# Band gaps for a set of crystals with the zinc-blende structure

This table lists the band gaps of 17 crystals with the zinc-blende structure, which I calculated with LDA in Quantum ESPRESSO. The geometries were relaxed with r2SCAN in a separate step before I ran these calculations. Note on the mean atomic mass: it is derived from the formula, not from the calculations.

```
crystal  band gap (eV)  mean atomic mass (u)
SiSn             0.379                    73
SiGe             0.476                    50
CdSe             0.252                    96
TaGe             0.000                   127
SnC              0.790                    65
BP               1.177                    21
ZnO              0.636                    41
CuSe             0.000                    71
GaSb             0.000                    96
CuO              0.000                    40
AlP              1.463                    29
SiC              1.317                    20
HgSe             0.000                   140
PdTe             0.000                   117
AlN              3.219                    20
InN              0.000                    64
GaAs             0.233                    72
```

On the whole, a larger band gap goes with a lower mean atomic mass in this table. This does not hold for SiSn and CuO: SiSn has the larger band gap of the two, 0.379 eV against 0.000 eV, and still the higher mean atomic mass, 73 u against 40 u. CdSe is a further exception when compared with InN. Its band gap of 0.252 eV is larger than the 0.000 eV of InN, and still its mean atomic mass of 96 u is higher than the 64 u of InN.